The values in the table are not measured but calculated: transverse speed of sound and maximum zone-centre phonon frequency without LO shift for 9 crystals of space group P-4m2, obtained with PET-MAD-S 1.6 in UPET.

\begin{tabular}{lrr}
\hline
crystal & transverse speed of sound (km/s) & max. phonon at Γ, no LO shift (cm⁻¹) \\
\hline
Hg4Te3Se & 1.2 & 143 \\
Cd2SeS & 1.7 & 250 \\
AlInBi2 & 1.8 & 284 \\
SiGeSn2 & 2.2 & 324 \\
GaAlAs2 & 3.0 & 367 \\
GeSn2C & 2.4 & 520 \\
YGaN2 & 2.8 & 614 \\
HfSnC2 & 2.6 & 660 \\
Ca3Hf3Ge2C2 & 3.0 & 679 \\
\hline
\end{tabular}

The maximum zone-centre phonon frequency without LO shift ranges from 143 cm⁻¹ for Hg4Te3Se up to 679 cm⁻¹ for Ca3Hf3Ge2C2. On the whole, a higher maximum zone-centre phonon frequency without LO shift goes with a higher transverse speed of sound in this table. Check HfSnC2 and GaAlAs2 for yourself. HfSnC2 has the higher maximum zone-centre phonon frequency without LO shift (660 cm⁻¹, against 367 cm⁻¹ for GaAlAs2), yet its transverse speed of sound (2.6 km/s) is lower than that of GaAlAs2 (3.0 km/s). If we separate the 3 crystals that contain carbon from the rest, the mean maximum zone-centre phonon frequency without LO shift is 620 cm⁻¹ for the first group and 330 cm⁻¹ for the second.